Covered here: 7 point defects in crystals that contain silicon, each with its maximum atomic spin moment and gap between filled and empty levels as calculated by PBE in CP2K.

```
crystal   crystal structure                                     defect  max. spin moment of an atom (μB)  gap between filled and empty levels (eV)
TiSiO4                   C2                  P-doped, cell of 36 atoms                               1.0                                     1.478
Si3SnO8                C2/m                                    6.25% N                               1.0                                     1.320
SiGe5N8                  Pm                  C-doped, cell of 28 atoms                               0.9                                     0.787
Si3N4                  P31c  N vacancy (site 1 of 4), cell of 27 atoms                               0.5                                     0.520
Si3Ge3N8                 Pm                 Se-doped, cell of 28 atoms                               0.4                                     0.019
Si2N2O               Cmc2_1                                   8.33% Bi                               0.3                                     0.427
Si2GeN4               I-42d                  B-doped, cell of 28 atoms                               0.1                                     0.000
```

P-doped TiSiO4 has the largest gap between filled and empty levels in the table, at 1.478 eV, and B-doped Si2GeN4 the smallest, at 0.000 eV. Across the table, gap between filled and empty levels mostly increases along with maximum atomic spin moment, so a larger maximum atomic spin moment tends to mean a larger gap between filled and empty levels. For Se-doped Si3Ge3N8 (maximum atomic spin moment 0.4 μB, gap between filled and empty levels 0.019 eV) and Si2N2O with 8.33% Bi (maximum atomic spin moment 0.3 μB, gap between filled and empty levels 0.427 eV), the tendency fails: the larger maximum atomic spin moment belongs to Se-doped Si3Ge3N8, yet its gap between filled and empty levels is smaller. Splitting the table, the 3 crystals that contain oxygen average 1.075 eV in gap between filled and empty levels, while the others average 0.332 eV.